## Minimum direct gap, ionisation energy and electron affinity in a set of single layers

The table lists 7 single layers. For each, it gives the minimum direct gap, ionisation energy and electron affinity. All values were calculated with AM05 in Quantum ESPRESSO. The geometries were not relaxed in this step. They had been relaxed with PBEsol before.

| crystal | minimum direct gap (eV) | ionisation energy (eV) | electron affinity (eV) |
|---|---|---|---|
| PtSnSe4 | 1.282 | 5.35 | 4.52 |
| Sc2Sb2Te3S3 | 1.175 | 5.01 | 4.17 |
| SnSe2 | 1.134 | 5.95 | 5.17 |
| BiSb3S6 | 1.075 | 5.75 | 5.05 |
| ZrSe2 | 1.074 | 5.50 | 5.14 |
| BiSb3Te6 | 0.925 | 4.95 | 4.19 |
| BiSb3Se6 | 0.911 | 5.41 | 4.84 |

Among these crystals, PtSnSe4 has the largest minimum direct gap. BiSb3Se6 has the smallest one. The minimum direct gap and the electron affinity show no clear relation in this table. 3 of the crystals contain bismuth. Their mean minimum direct gap is 0.970 eV. For the others it is 1.166 eV.